Each row of the table is one of 12 crystals that contain germanium, and the columns give its band gap, formation energy, effective electron mass and mean nearest-neighbour distance. The numbers were calculated in VASP with PBEsol.

```
crystal,structure,band gap (eV),formation energy (eV/atom),electron mass (mₑ),mean nearest-neighbour distance (Å)
ZrSi3Ge2O12,P1,4.29,-2.5361,0.605,1.67
ZrSi2GeO8,I-4,2.42,-2.5650,0.427,1.72
GeSnO4,F-43m,2.04,-1.4123,0.294,1.76
Sc4HfSi2GeO14,Cm,4.42,-3.1590,2.323,1.79
ScTaGe2O8,I-4m2,3.81,-2.4631,1.254,1.80
Ge3SnO8,P2,1.62,-1.7342,0.199,1.89
Si4Ge3SnC8,R3m,1.19,0.1590,0.330,1.91
GeSn3O8,P2/m,0.87,-1.7469,0.181,1.99
Ba2HfGeO6,P4/mmm,1.72,-2.9053,0.304,2.13
SiGeS4,I-4,2.28,-0.5065,0.784,2.15
GeSn3Se2S6,P1,1.62,-0.3042,0.280,2.36
GeSnS2,Cmc2_1,0.56,-0.3545,0.301,2.47
```

Sc4HfSi2GeO14 has the largest effective electron mass in the table, at 2.323 mₑ. The smallest effective electron mass belongs to GeSn3O8, at 0.181 mₑ. As a rule, the effective electron mass is larger where the band gap is larger. This is a tendency, not a strict law. GeSnO4 and Si4Ge3SnC8 go against this tendency. GeSnO4 has the larger band gap of the two (2.04 eV against 1.19 eV), yet its effective electron mass (0.294 mₑ) is smaller than that of Si4Ge3SnC8 (0.330 mₑ). The mean effective electron mass is 0.264 mₑ among the 6 crystals that contain tin and 0.950 mₑ among the others.